### Table of volume per atom and linear thermal expansion coefficient at 300 K for crystals of space group Cmmm

For 7 crystals of space group Cmmm I ran PET-OMAD-S calculations in UPET to get the volume per atom and linear thermal expansion coefficient at 300 K. The values are in the table.

```
crystal     volume per atom (Å³)  linear thermal expansion at 300 K (×10⁻⁶/K)
TaMo3                      15.84                                            5
TaNbAl6                    15.61                                           13
Al3Pt5                     14.38                                           11
Al3Pd5                     14.14                                           12
VMo                        14.11                                            6
ScHfCo4Si4                 13.09                                            8
ZrHfCo4Si4                 13.06                                            8
```

TaMo3 has the largest volume per atom in the table (15.84 Å³), and ZrHfCo4Si4 has the smallest volume per atom (13.06 Å³). I checked whether the volume per atom tracks the linear thermal expansion coefficient at 300 K, and in this set it does not in any clear way.